**Crystals that contain vanadium compared by net spin moments per atom**

The rows hold 7 crystals that contain vanadium. Their net spin moments per atom are calculated values, obtained with r2SCAN in VASP. PBE+U was used for the relaxation that preceded these calculations. Mean atomic mass comes from the formula alone, not from the calculations.

\begin{tabular}{lrrr}
\hline
crystal & structure & net moment per atom (μB) & mean atomic mass (u) \\
\hline
RbVInO4 & Imm2 & 0.000 & 45.03 \\
VMn3Ni2O8 & C2/m & 0.000 & 32.94 \\
Li5V2Fe5O12 & C2 & 0.372 & 25.32 \\
VTl3F6 & R-3m & 0.000 & 77.81 \\
LiVCuO4 & Imma & 0.143 & 26.49 \\
Ba4Hf3VO12 & P4/mmm & 0.050 & 66.39 \\
SrVGeO5 & C2/c & 0.125 & 36.40 \\
\hline
\end{tabular}

Crystals with a higher mean atomic mass tend to have a smaller net spin moment per atom. Ba4Hf3VO12 breaks the tendency. With 66.39 u, its mean atomic mass is higher than the 32.94 u of VMn3Ni2O8. Its net spin moment per atom of 0.050 μB is larger than the 0.000 μB of VMn3Ni2O8.